## Results for films with (001) faces: surface energy and mean nearest-neighbour distance

The table below lists surface energy and mean nearest-neighbour distance for 10 films with (001) faces. All values were calculated with MACE-MPA-0 in MACE.

| crystal | crystal structure | film | surface energy (J/m²) | mean nearest-neighbour distance (Å) |
|---|---|---|---|---|
| MnCoSi(001) | Pnma | 10.2 Å | 2.2 | 2.32 |
| Cu4Pt(001) | Immm | 6.6 Å | 1.6 | 2.53 |
| BaO2(001) | I4/mmm | 10.3 Å | 0.4 | 1.88 |
| BaSn(001) | Cmcm | 9.5 Å | 0.5 | 3.29 |
| NbInO4(001) | P2/c | 5.1 Å | 1.0 | 1.94 |
| Al2Ni(001) | Immm | 12.0 Å | 1.3 | 2.56 |
| Co3Cu2(001) | Immm | 12.6 Å | 1.6 | 2.47 |
| NbW(001) | Cmme | 9.2 Å | 2.4 | 2.76 |
| Ni3Sn4(001) | C2/m | 5.0 Å | 0.8 | 2.57 |
| Hf5CN4(001) | I4/m | 9.1 Å | 1.5 | 2.20 |

NbW(001) has the highest surface energy in the table, at 2.4 J/m². BaO2(001) has the lowest, at 0.4 J/m². No clear link between the mean nearest-neighbour distance and the surface energy appears in these results.